Crystals of 5 elements: volumes per atom

The table lists the volumes per atom of 19 crystals of 5 elements, which we calculate with PBEsol in VASP. Unlike the other columns, the mean atomic mass depends only on the formula.

| crystal | structure | mean atomic mass (u) | volume per atom (Å³) |
|---|---|---|---|
| SnPb3TeSe2S | Fmm2 | 132 | 28.47 |
| LiCuHgPbTe4 | I-4 | 124 | 31.56 |
| MgZn2Hg2Te3S2 | Pm | 100 | 27.80 |
| GaAgHg2SeS3 | Cm | 94 | 23.95 |
| LaLuCu2Te2O2 | P4mm | 91 | 18.59 |
| KLi3Tl2I3Br3 | Cm | 91 | 29.83 |
| Zr2Hf2TeSe3S4 | P1 | 86 | 30.84 |
| AlGaIn2SbAs3 | Amm2 | 84 | 26.85 |
| AlGaIn4As5P | Cm | 80 | 25.83 |
| AlGa7Sb2As5P | Pm | 73 | 23.78 |
| Cs2InAgClF5 | I4mm | 62 | 20.32 |
| Al8CoNiRh2Ru4 | Cmmm | 59 | 12.80 |
| CsRbAl2BrCl5 | Imm2 | 53 | 28.27 |
| Sr4Ti2TaNbO12 | I4/mmm | 46 | 12.47 |
| ScAlGaInS6 | R3 | 45 | 19.37 |
| Y2Sc4AlGaN8 | P1 | 35 | 11.55 |
| Sc6Al3GaIn2N12 | P-1 | 34 | 10.61 |
| Na6Se2ClO8F | Fm-3m | 27 | 15.59 |
| Li4SiPCN3 | Amm2 | 14 | 16.20 |

- The table places LiCuHgPbTe4 at the top in volume per atom, with 31.56 Å³, and Sc6Al3GaIn2N12 at the bottom, with 10.61 Å³.
- A larger volume per atom tends to go with a higher mean atomic mass in this set.
- An exception is CsRbAl2BrCl5, whose volume per atom of 28.27 Å³ is larger than that of LaLuCu2Te2O2 (18.59 Å³), while its mean atomic mass, 53 u, is lower than that of LaLuCu2Te2O2, 91 u.
- The volume per atom barely separates SnPb3TeSe2S (28.47 Å³) from CsRbAl2BrCl5 (28.27 Å³), yet their mean atomic mass differs clearly, at 132 u and 53 u.